**Crystals that contain silicon: volume per atom and shear modulus**

The table below lists the volume per atom and shear modulus of 14 crystals that contain silicon, calculated with PET-OMat-S in UPET.

<table>
<tr><th>crystal</th><th>structure</th><th>volume per atom (Å³)</th><th>shear modulus (GPa)</th></tr>
<tr><td>MgZn7Si4</td><td>P-43m</td><td>17.724</td><td>20.1</td></tr>
<tr><td>FeNi3Si8</td><td>Cmmm</td><td>13.080</td><td>41.5</td></tr>
<tr><td>Si14SnPb</td><td>P-42m</td><td>22.267</td><td>47.4</td></tr>
<tr><td>MnPtSiGe</td><td>P2_1</td><td>14.151</td><td>53.9</td></tr>
<tr><td>ZrSiC2</td><td>R3m</td><td>13.561</td><td>54.4</td></tr>
<tr><td>Co2IrSi6</td><td>Immm</td><td>13.821</td><td>54.6</td></tr>
<tr><td>TaSi3Ge2C2</td><td>Pm</td><td>14.606</td><td>69.8</td></tr>
<tr><td>PdRuSi2</td><td>P2_1</td><td>13.491</td><td>74.5</td></tr>
<tr><td>Co4Ni4Si3Ge</td><td>Pm</td><td>11.021</td><td>80.2</td></tr>
<tr><td>Ni2Ru2SiGe</td><td>P-6m2</td><td>12.550</td><td>81.3</td></tr>
<tr><td>Zr7HfSi8</td><td>C2</td><td>17.640</td><td>86.0</td></tr>
<tr><td>ZrTiSi2</td><td>Pmn2_1</td><td>16.376</td><td>87.8</td></tr>
<tr><td>Zr6AlSiC4</td><td>P-6m2</td><td>15.626</td><td>101.9</td></tr>
<tr><td>Ta2MoSi6</td><td>Immm</td><td>14.363</td><td>135.4</td></tr>
</table>

Ta2MoSi6 has the highest shear modulus in the table, at 135.4 GPa, and MgZn7Si4 the lowest, at 20.1 GPa. No clear link between the shear modulus and the volume per atom shows up in these results. Calculations of this kind do not show whether all of these crystals can actually be made, and some of them exist only on paper.